The table lists the minimum optical phonon frequency, density, maximum zone-centre phonon frequency without LO shift and mean nearest-neighbour distance of 12 crystals of two elements, calculated with SevenNet-0 in SevenNet.

| crystal | structure | min. optical phonon at Γ (cm⁻¹) | density (g/cm³) | max. phonon at Γ, no LO shift (cm⁻¹) | mean nearest-neighbour distance (Å) |
|---|---|---|---|---|---|
| Mg3P2 | Pn-3m | 72.5 | 2.02 | 323.46 | 2.619 |
| Sc2O3 | R3m | 132.1 | 3.64 | 594.26 | 2.071 |
| KSn2 | cubic Laves | -55.4 | 4.69 | 94.25 | 3.447 |
| NiSi2 | fluorite | 210.3 | 4.75 | 308.07 | 2.354 |
| AlCo | R-3m | 224.1 | 5.58 | 362.58 | 2.508 |
| WO3 | ReO3 type | -71.2 | 6.69 | 593.15 | 1.931 |
| V3Cu2 | I4/mmm | 109.1 | 7.16 | 259.84 | 2.553 |
| NbB | Cmcm | 131.0 | 7.44 | 581.92 | 2.159 |
| Zr3Mo2 | R-3m | 82.0 | 7.87 | 176.74 | 2.788 |
| FePd | NiAs type | 56.1 | 9.64 | 235.65 | 2.661 |
| NiRu | P4/mmm | 125.7 | 10.61 | 241.56 | 2.600 |
| Ta2Mo3 | I4/mmm | 76.5 | 12.86 | 173.06 | 2.762 |

In most cases, a crystal with a larger mean nearest-neighbour distance has a lower maximum zone-centre phonon frequency without LO shift. Compare Mg3P2 with V3Cu2. The mean nearest-neighbour distance of Mg3P2 is larger (2.619 Å against 2.553 Å), while its maximum zone-centre phonon frequency without LO shift is higher (323.46 cm⁻¹ against 259.84 cm⁻¹). Looking at the mean nearest-neighbour distance column, the largest value belongs to KSn2 (3.447 Å) and the smallest to WO3 (1.931 Å). Negative entries in this phonon table are how imaginary frequencies are listed. When one appears, the structure is not stable in the form given.